**Crystals that contain zirconium: density and mean nearest-neighbour distance**

Here are calculated values for 12 crystals that contain zirconium, covering density and mean nearest-neighbour distance, obtained with MACE-MPA-0 using MACE 0.3.16. The mean atomic mass given in the table is derived from the formula alone.

| crystal | structure | mean atomic mass (u) | density (g/cm³) | mean nearest-neighbour distance (Å) |
|---|---|---|---|---|
| ZrIn | P4/nmm | 103.02 | 7.4 | 3.079 |
| Zr5C2N3 | I4/mmm | 52.22 | 6.9 | 2.293 |
| ZrSnO4 | Pc | 45.66 | 6.2 | 2.059 |
| Ba2ZrVO6 | P4/mmm | 51.28 | 6.0 | 2.194 |
| ZrHfGe2O6 | Amm2 | 51.10 | 5.8 | 1.975 |
| ZrC | P6_3/mmc | 51.62 | 5.7 | 2.223 |
| Sr3Zr2SnO9 | Cmmm | 47.20 | 5.4 | 2.220 |
| Zr3TiO8 | I-42m | 37.46 | 5.4 | 1.999 |
| Mg4ZrHfO8 | C2/m | 35.35 | 4.8 | 2.053 |
| ZrAl2 | P6_3/mmc | 48.40 | 4.5 | 2.772 |
| ZrSi4C5 | P3m1 | 26.36 | 3.8 | 1.929 |
| ZrSi2O6 | C222 | 27.04 | 2.6 | 1.667 |

Of all the entries, ZrIn shows the largest mean nearest-neighbour distance (3.079 Å) and ZrSi2O6 the smallest (1.667 Å). There is a general tendency for the mean nearest-neighbour distance to be larger where the mean atomic mass is higher, with some exceptions. One pair that goes against the trend is ZrHfGe2O6 and ZrSnO4. The mean atomic mass is 51.10 u for ZrHfGe2O6 and 45.66 u for ZrSnO4, while the mean nearest-neighbour distance is 1.975 Å and 2.059 Å, so the mean nearest-neighbour distance of ZrHfGe2O6 is smaller despite its higher mean atomic mass.